## A table of mean nearest-neighbour distance and layer spacing for sheets that contain iodine

The values in the table are the mean nearest-neighbour distance and layer spacing of 14 sheets that contain iodine, each calculated with PET-OMat-S+D3(BJ) in UPET 0.3.1.

```
crystal                  form  mean nearest-neighbour distance (Å)  layer spacing (Å)
PbI2                 3 layers                               3.2399               7.00
BiTeI                4 layers                               3.1119               6.87
YSbI6                2 layers                               3.0212               6.86
ThTe2I2              3 layers                               2.9889               7.14
MgCdI4               2 layers                               2.9386               6.86
HgI2                 3 layers                               2.8388               6.19
LaIO                 2 layers                               2.7490               9.07
CrI2                 2 layers                               2.7302               6.62
GaCuI4               2 layers                               2.7264               6.51
Cd2AsI    parallel, I over As                               2.6892               7.88
Sb2S2IBr             2 layers                               2.6704               8.34
As4P3I3              4 layers                               2.5571               7.67
NiICl                2 layers                               2.5253               5.91
SI2O6                2 layers                               1.7186               4.16
```

- At one end of the range was LaIO, with a layer spacing of 9.07 Å. At the other was SI2O6, with 4.16 Å.
- Knowing the mean nearest-neighbour distance of a crystal here said little about its layer spacing.
- Although the mean nearest-neighbour distance of LaIO (2.7490 Å) was close to that of GaCuI4 (2.7264 Å), their layer spacings differed markedly, at 9.07 Å and 6.51 Å.